### Crystals of space group P3m1: mean nearest-neighbour distance and density

Here we look at 14 crystals of space group P3m1. Their mean nearest-neighbour distance and density were calculated in GPAW 26.7.0 with PBE, and the table below shows the results. The column with the mean atomic mass is derived from the formula and does not come from the calculations.

| crystal | mean atomic mass (u) | mean nearest-neighbour distance (Å) | density (g/cm³) |
|---|---|---|---|
| CuAuSn2 | 124.5 | 2.696 | 9.620 |
| NiPtAsI | 113.9 | 2.579 | 9.364 |
| Sr2AlIn2Pb | 106.5 | 3.103 | 5.745 |
| Cd4TeSe3 | 101.8 | 2.699 | 5.433 |
| MnCdAsI | 92.3 | 2.786 | 6.073 |
| Zn5HgTe3S3 | 83.9 | 2.493 | 5.393 |
| Ga4SbAs3 | 78.2 | 2.524 | 5.101 |
| HfW2Mo3C6 | 75.5 | 2.199 | 11.602 |
| CoNi2Pt2Si4 | 75.4 | 2.310 | 8.710 |
| TiNbGe | 71.1 | 2.756 | 6.734 |
| Al4B4Sb5As3 | 61.5 | 2.343 | 4.706 |
| Si5GeSn2 | 56.3 | 2.472 | 3.822 |
| NbMo7N8 | 54.8 | 2.161 | 8.950 |
| Si3GeC2 | 30.2 | 1.991 | 3.792 |

If you plot the mean nearest-neighbour distance against the mean atomic mass, most points follow a rising trend, so a higher mean atomic mass usually means a larger mean nearest-neighbour distance. You can see an exception in Zn5HgTe3S3 and TiNbGe: Zn5HgTe3S3 has the higher mean atomic mass of the two, 83.9 u compared with 71.1 u, and still its mean nearest-neighbour distance (2.493 Å) is smaller than that of TiNbGe (2.756 Å).